# Band gaps for a set of crystals that contain oxygen

Listed: band gaps of 10 crystals that contain oxygen, computed with rev-vdW-DF2 in CP2K. Prior to these calculations, all structures had been relaxed with PBE. The mean atomic mass is given by the chemical formula alone and was not calculated.

```
crystal	structure	band gap (eV)	mean atomic mass (u)
LiAuO	I4/mmm	0.96	73.30
CoPtO2	R-3m	0.00	71.50
Ta2O5	Pmmn	2.22	63.13
ZrHfO4	Pc	4.00	55.62
HfSn3O8	Pmmm	1.35	55.22
BaSrTi2O6	Amm2	1.78	41.67
Li2TaNbO6	R3	4.12	38.37
LaScAl2O6	P4/mmm	1.89	33.38
Mg5ZnO6	P2/m	3.41	23.57
Al2O3	C2/m	4.43	20.39
```

- A tendency is seen: as the band gap rises, the mean atomic mass mostly falls.
- Against this trend, the mean atomic mass of ZrHfO4 (55.62 u) is higher than that of LaScAl2O6 (33.38 u), even though the band gap of ZrHfO4 (4.00 eV) is larger than that of LaScAl2O6 (1.89 eV).
- Another exception is given by Ta2O5 and HfSn3O8. The band gap of Ta2O5 is larger, at 2.22 eV against 1.35 eV, but its mean atomic mass of 63.13 u is higher than that of HfSn3O8, which is 55.22 u.
- The band gap ranges from 0.00 eV for CoPtO2 to 4.43 eV for Al2O3.